### Single layers, calculated electron affinity, ionisation energy and band gap

The table lists the electron affinity, ionisation energy and band gap of 7 single layers. All values were calculated with WC in PySCF. Before these calculations, the geometries were relaxed with PBE+D3(BJ).

```json
[
  {"crystal": "TiSe2", "electron affinity (eV)": 5.638, "ionisation energy (eV)": 6.1, "band gap (eV)": 0.462},
  {"crystal": "PtSnS4", "electron affinity (eV)": 4.795, "ionisation energy (eV)": 6.1, "band gap (eV)": 1.277},
  {"crystal": "PtSnSe4", "electron affinity (eV)": 4.600, "ionisation energy (eV)": 5.4, "band gap (eV)": 0.842},
  {"crystal": "PtSe2", "electron affinity (eV)": 4.317, "ionisation energy (eV)": 5.7, "band gap (eV)": 1.361},
  {"crystal": "MoS2", "electron affinity (eV)": 4.185, "ionisation energy (eV)": 6.0, "band gap (eV)": 1.808},
  {"crystal": "MoSe2", "electron affinity (eV)": 3.798, "ionisation energy (eV)": 5.4, "band gap (eV)": 1.571},
  {"crystal": "WSe2", "electron affinity (eV)": 3.420, "ionisation energy (eV)": 5.1, "band gap (eV)": 1.645}
]
```

In most cases, where the electron affinity is larger, the band gap is smaller. Compare PtSnS4 and PtSnSe4. PtSnS4 has the larger electron affinity, 4.795 eV against 4.600 eV. Its band gap, 1.277 eV, is still larger than the 0.842 eV of PtSnSe4.